Maximum atomic spin moment, work function and density of states near the Fermi level across films that contain platinum

The values in this table are maximum atomic spin moment, work function and density of states near the Fermi level for 11 films that contain platinum, calculated in GPAW at the PBEsol level.

```
crystal          crystal structure                     film  max. spin moment of an atom (μB)  work function (eV)  DOS within 0.2 eV of the Fermi level (states/eV per atom)
Ni4Pt(100)                    C2/m                   10.8 Å                             0.794                4.95                                                        1.6
CoNiPt2(110)                  Pmmm                    4.3 Å                             2.001                5.39                                                        1.5
Co5Pt(001)                    P2/m                    6.1 Å                             1.855                5.23                                                        1.4
Ni3Cu2Pt(11-20)                  –   7 Å, Pt at the surface                             0.747                5.07                                                        1.3
Fe3Pt(111)                       –  11 Å, Fe at the surface                             2.762                5.06                                                        1.2
Co3Pt(111)              Cu3Au type                    8.3 Å                             1.832                5.27                                                        1.1
Fe3Ni2Pt(100)                 Cmmm                    7.2 Å                             2.961                4.84                                                        1.0
Fe2PdPt(100)                I4/mmm                    3.8 Å                             2.981                4.81                                                        1.0
FeNi2Pt(110)                  Imma                    6.3 Å                             2.990                5.28                                                        0.9
FePt2Mo(110)                P4/mmm                    7.7 Å                             2.968                4.95                                                        0.9
Fe2CoPt(001)                  Cmcm                    4.1 Å                             2.973                4.91                                                        0.8
```

Looking at the maximum atomic spin moment, the range runs from 0.747 μB for Ni3Cu2Pt(11-20) up to 2.990 μB for FeNi2Pt(110). On the whole, the density of states near the Fermi level goes down as the maximum atomic spin moment goes up: where the maximum atomic spin moment is larger, the density of states near the Fermi level is usually lower. An example that does not fit is CoNiPt2(110) against Ni3Cu2Pt(11-20): 2.001 μB against 0.747 μB in maximum atomic spin moment, but 1.5 states/eV per atom against 1.3 states/eV per atom in density of states near the Fermi level, so the density of states near the Fermi level of CoNiPt2(110) is higher. Fe2PdPt(100) and FePt2Mo(110) are another exception: Fe2PdPt(100) has the larger maximum atomic spin moment of the two (2.981 μB against 2.968 μB), yet its density of states near the Fermi level is higher, at 1.0 states/eV per atom compared with 0.9 states/eV per atom for FePt2Mo(110). If you take only the 6 crystals that contain iron, their mean maximum atomic spin moment is 2.939 μB. For the others it is 1.446 μB.